The table below lists the effective electron mass, density and effective hole mass of 9 crystals that contain tellurium, all calculated with LDA in the unnamed code.

```
crystal        structure  electron mass (mₑ)  density (g/cm³)  hole mass (mₑ)
ZnCd3Te2Se2         Cmm2               0.049              6.0             0.1
Zn2Cd4Te4SeS          C2               0.062              5.9             0.1
Be2Cd2HgTe5          R3m               0.070              6.3             0.2
Mg2CdHg2Te3S2         Cm               0.073              5.9             0.4
MgZnCdTe3           Imm2               0.102              5.3             0.2
Mg3Hg2Te3S2           Cm               0.113              5.4             0.5
Mg3Cd5Te6Se2         R3m               0.116              5.2             0.3
Mg8Te2Se3S3         P3m1               0.215              3.2             0.5
Mg5CdTe6              C2               0.418              5.4             0.5
```

Where the density is higher, the effective electron mass tends to be smaller. Compare Mg5CdTe6 with Mg3Cd5Te6Se2. The density is higher for Mg5CdTe6, 5.4 g/cm³ against 5.2 g/cm³, and still the effective electron mass of Mg5CdTe6 is larger: 0.418 mₑ against 0.116 mₑ.